**Band gaps across crystals that contain hafnium**

Below are PBE values of band gaps for 15 crystals that contain hafnium, obtained with GPAW 26.7.0 with local orbitals. Structures were relaxed beforehand with PBEsol. Mean atomic masses are taken from the formulas rather than computed.

| crystal | mean atomic mass (u) | band gap (eV) |
|---|---|---|
| ZrHfN2 (P-6m2) | 74.4 | 0.000 |
| Zr2HfTiO8 (P-1) | 44.7 | 2.421 |
| ZrHfSe4 (I-4m2) | 97.6 | 0.000 |
| ZrHfTi2Si8 (Cm) | 49.2 | 0.000 |
| ZrHfN2 (Fdd2) | 74.4 | 0.000 |
| HfSiSnC (P3m1) | 84.3 | 0.000 |
| HfSiO4 (P2) | 45.1 | 4.789 |
| HfTi2Si3O12 (P1) | 30.6 | 4.039 |
| HfSi2PbO8 (I-4m2) | 47.5 | 1.248 |
| HfO2 (I4_1/amd) | 70.2 | 4.300 |
| ZrHfO4 (P2_1/c) | 55.6 | 3.578 |
| Hf3NbO8 (C222) | 63.0 | 0.000 |
| HfTe2 (Fd-3m) | 144.6 | 0.000 |
| HfSi2O6 (C222) | 36.7 | 5.012 |
| ZrHfSn2O8 (C222) | 52.9 | 3.180 |

The mean band gap is 3.174 eV for the 9 crystals that contain oxygen and 0.000 eV for all others. Crystals with a larger band gap mostly have a lower mean atomic mass. Compared with HfSi2PbO8, HfO2 has a larger band gap, 4.300 eV against 1.248 eV, but a higher mean atomic mass, 70.2 u against 47.5 u.